The Poisson's ratio, Debye temperature and estimated Vickers hardness of crystals of space group R3m

Here we collect calculated values of the Poisson's ratio, Debye temperature and estimated Vickers hardness for 16 crystals of space group R3m. Every value comes from PET-OMAD-S calculations run in UPET 0.3.1.

```
crystal      Poisson's ratio  elastic Debye temperature (K)  estimated Vickers hardness (GPa)
AlB3As2P2              0.225                            611                             11.94
AlBAs2                 0.257                            427                              7.47
GaBSbAs                0.245                            354                              7.34
Al3InP4                0.291                            418                              5.68
Al4As3P                0.276                            391                              5.65
Si5Ge4Sn               0.279                            354                              5.58
Al3In2P5               0.291                            382                              5.48
Al3GaSb2As2            0.268                            296                              4.60
Ga2In3As3P2            0.286                            277                              4.59
In5As2P3               0.298                            261                              4.24
AlIn4As5               0.295                            246                              3.93
In7SbAs5P              0.299                            229                              3.71
In5SbAs2P2             0.302                            234                              3.69
Ga6InSb7               0.277                            224                              3.67
InBSb2                 0.322                            219                              3.41
Ga2In3Sb4As            0.287                            211                              3.37
```

There is a tendency, rather than a strict rule, for a higher estimated Vickers hardness to accompany a lower Poisson's ratio. One case running against this is Al3InP4, whose estimated Vickers hardness (5.68 GPa) exceeds that of Ga6InSb7 (3.67 GPa) while its Poisson's ratio (0.291) is higher than that of Ga6InSb7 (0.277).